# Crystals of space group I-42m that contain sulfur: lattice parameter c and density

This table lists the lattice parameter c and density of 8 crystals of space group I-42m that contain sulfur, which I calculated with SevenNet-l3i5+D3(BJ) in SevenNet. The mean atomic mass is not a result of the calculations. It follows directly from each formula.

\begin{tabular}{lrrr}
\hline
crystal & c (Å) & density (g/cm³) & mean atomic mass (u) \\
\hline
Zn2AlAgS4 & 10.6163 & 4.048 & 49 \\
Cu2HgSnS4 & 10.9411 & 5.656 & 72 \\
ZnAu2GeS4 & 11.8452 & 6.398 & 83 \\
Cu2ZnSnS4 & 10.7908 & 4.673 & 55 \\
ZrHf2TiS8 & 12.6322 & 5.255 & 63 \\
Cu10Hg2Sb4S13 & 10.6988 & 5.776 & 67 \\
ZnAg2SnS4 & 12.1117 & 4.840 & 66 \\
CdCu2SnS4 & 10.8514 & 4.836 & 61 \\
\hline
\end{tabular}

Most crystals with a higher mean atomic mass also come out with a higher density. This does not hold for Cu2HgSnS4 and Cu10Hg2Sb4S13: Cu2HgSnS4 has the higher mean atomic mass of the two, 72 u against 67 u, and still the lower density, 5.656 g/cm³ against 5.776 g/cm³. The density of a crystal follows from two numbers: the mean atomic mass and the volume per atom. Dividing the first (in u) by the second (in Å³) and multiplying by 1.6605 gives g/cm³. The density is highest for ZnAu2GeS4, at 6.398 g/cm³, and lowest for Zn2AlAgS4, at 4.048 g/cm³.